Worked example with films with (110) faces and their minimum direct gap and ionisation energy

We calculated the minimum direct gap and ionisation energy for 18 films with (110) faces and collected the results in the table below. The method was RPBE, and the program was VASP. We did not relax the structures in this step. They had already been relaxed with PBEsol.

```
crystal       crystal structure                     film  minimum direct gap (eV)  ionisation energy (eV)
GaAs(110)           zinc blende                   10.1 Å                     1.14                     4.8
WSiO4(110)               I4_1md                    8.7 Å                     0.40                     4.6
TiSnS4(110)                Imma                    7.5 Å                     0.68                     6.0
HfNiSi(110)        half-Heusler                    4.0 Å                     0.25                     3.7
Ge2N2O(110)              Cmc2_1                   19.7 Å                     2.25                     6.5
ZrHfO4(110)              I4_1/a                    3.6 Å                     3.80                     5.9
GeS2(110)                 I-42d                    9.8 Å                     2.08                     6.6
LiAgCl2(110)             P4/mmm                    5.3 Å                     2.90                     5.3
PbCl2(110)             fluorite                    9.8 Å                     3.83                     6.6
AlAs(110)           zinc blende                   18.1 Å                     1.56                     5.3
BN(110)             zinc blende                    5.1 Å                     3.36                     6.3
CdTe(110)                     –  14 Å, Te at the surface                     1.40                     5.2
ZrO2(110)              I4_1/amd                    7.1 Å                     3.31                     5.7
ZnSiAs2(110)              I-42d                    7.9 Å                     0.88                     5.0
InAs(110)           zinc blende                   10.7 Å                     0.76                     4.8
AlSb(110)           zinc blende                    8.7 Å                     1.27                     4.8
Cd3Te2S(110)                  –   14 Å, S at the surface                     1.01                     5.2
SnO2(110)                rutile                    6.8 Å                     1.30                     7.6
```

As a rule, a larger minimum direct gap went along with a higher ionisation energy in this table. The rule was a tendency, and it had exceptions. The trend did not hold for every pair. ZrHfO4(110) had the larger minimum direct gap (3.80 eV against 1.30 eV), yet its ionisation energy (5.9 eV) was lower than that of SnO2(110) (7.6 eV).